Films with (110) faces, ionisation energy, minimum direct gap and electron affinity

The table lists ionisation energy, minimum direct gap and electron affinity for 12 films with (110) faces, all calculated with PW91 in GPAW. All crystal structures had first been relaxed with PBEsol.

```
crystal	crystal structure	film	ionisation energy (eV)	minimum direct gap (eV)	electron affinity (eV)
HfTiO4(110)	I4_1md	7.1 Å	7.691	2.5	5.233
BiVO4(110)	I4_1/amd	5.2 Å	7.652	3.1	4.508
BN(110)	zinc blende	5.1 Å	6.548	3.4	3.944
CdS(110)	zinc blende	8.3 Å	6.035	1.7	4.348
Ga2InN3(110)	Cmc2_1	9.9 Å	5.557	1.1	4.451
BaPbTe2(110)	–	10 Å, Pb at the surface	5.309	1.0	4.456
InP(110)	–	8 Å, P at the surface	5.258	1.3	3.966
In2PN(110)	–	8 Å, N at the surface	4.865	0.4	4.652
Pb2SeS(110)	P4/mmm	12.0 Å	4.392	0.9	3.450
BaSrTe2(110)	–	10 Å, Sr at the surface	4.371	1.9	2.732
ScAlGaN3(110)	I4mm	6.5 Å	4.252	1.5	2.759
In2BiP(110)	–	8 Å, Bi at the surface	3.619	0.2	3.470
```

Of all entries, BN(110) shows the largest minimum direct gap (3.4 eV) and In2BiP(110) the smallest (0.2 eV). There is a general tendency here for a higher ionisation energy to go with a larger minimum direct gap. Compare Ga2InN3(110) with BaSrTe2(110): Ga2InN3(110) has the higher ionisation energy (5.557 eV against 4.371 eV) but the smaller minimum direct gap (1.1 eV against 1.9 eV).